### Point defects in crystals that contain sodium and their calculated defect formation energy and maximum shift of a host atom

Below, defect formation energy and maximum shift of a host atom for 11 point defects in crystals that contain sodium. All of it was calculated in MACE at the MACE-MPA-0 level.

| crystal | crystal structure | defect | defect formation energy (eV) | max. shift of a host atom (Å) |
|---|---|---|---|---|
| Na3InO2 | Pmmm | In vacancy, cell of 23 atoms | 0.44 | 0.41 |
| NaSnP | P6_3mc | P interstitial, cell of 25 atoms | 1.13 | 0.41 |
| NaBeSb | P6_3/mmc | Sb-on-Be antisite, −1.6% biaxial strain in the (0001) plane, cell of 24 atoms | 1.34 | 0.35 |
| NaSbO2 | C2/c | Na vacancy, cell of 31 atoms | 2.00 | 0.28 |
| NaLiO | P6_3/mmc | Na vacancy, cell of 23 atoms | 1.21 | 0.25 |
| NaFeAs | P4/nmm | Na-on-As antisite, cell of 24 atoms | 3.42 | 0.25 |
| NaInSO | Pmm2 | O vacancy, cell of 31 atoms | 3.68 | 0.23 |
| Na2MgSiO4 | Pc | O vacancy (site 2 of 4), cell of 31 atoms | 6.24 | 0.22 |
| NaLaZr2O6 | Imm2 | La-on-Na antisite, cell of 40 atoms | −1.71 | 0.20 |
| Na2TiCuS4 | P-6m2 | Cu vacancy, cell of 31 atoms | 0.83 | 0.16 |
| Na3BrCl2 | P-6m2 | Cl-on-Br antisite, cell of 24 atoms | −0.41 | 0.06 |

Sorting by defect formation energy does not put the maximum shift of a host atom in any recognisable order.

These are neutral defects. The energies assume that atoms are exchanged with the pure elements.